Listed below are 9 crystals of space group P2/m, each with its effective hole mass, mean nearest-neighbour distance and effective electron mass as calculated with PBEsol in VASP.

```
crystal    hole mass (mₑ)  mean nearest-neighbour distance (Å)  electron mass (mₑ)
Y6ScInN8              0.4                                2.371               0.213
YSc4InN6              0.4                                2.256               0.241
HfSiSn2O8             1.8                                1.947               0.288
ScAlN2                0.4                                2.103               0.300
MgCuHBr2              1.1                                2.244               0.446
NaMgHI2               0.7                                2.635               0.477
LiGaSeS               0.4                                2.541               0.514
BaSrP4O12             2.8                                1.807               0.532
Li7AgO4               2.4                                1.815               0.723
```

At the top of the range in mean nearest-neighbour distance stands NaMgHI2 with 2.635 Å, while BaSrP4O12, with 1.807 Å, sits at the bottom. A larger effective hole mass is, for the most part, accompanied by a smaller mean nearest-neighbour distance. One exception is NaMgHI2: its effective hole mass is larger than that of YSc4InN6 (0.7 mₑ against 0.4 mₑ), yet its mean nearest-neighbour distance, 2.635 Å, is larger than that of YSc4InN6, 2.256 Å.